## Maximum zone-centre phonon frequency without LO shift and elastic constant C33 for a set of crystals of space group P4/mmm

The table below lists the maximum zone-centre phonon frequency without LO shift and elastic constant C33 of 8 crystals of space group P4/mmm, calculated with SevenNet-0 in SevenNet.

| crystal | max. phonon at Γ, no LO shift (cm⁻¹) | C33 (GPa) |
|---|---|---|
| Pb2SbF | 88 | 48 |
| In2TeSe | 103 | 76 |
| In2SbP | 151 | 117 |
| GaFe6Sn | 239 | 200 |
| SmY2ClO4 | 524 | 94 |
| Ba2NbInO6 | 696 | 195 |
| LaYGa2O6 | 715 | 295 |
| WMoO6 | 839 | 552 |

Where a crystal has a higher elastic constant C33 than another, its maximum zone-centre phonon frequency without LO shift is in most cases higher as well. An exception is found for In2SbP and SmY2ClO4: In2SbP has the higher elastic constant C33 of the two (117 GPa against 94 GPa), yet its maximum zone-centre phonon frequency without LO shift is lower (151 cm⁻¹ against 524 cm⁻¹). When only the 4 crystals that contain oxygen are considered, the mean elastic constant C33 is 284 GPa. The rest average 110 GPa.

Whether each of these crystals can be made is not settled by calculations like these, and some exist only on paper.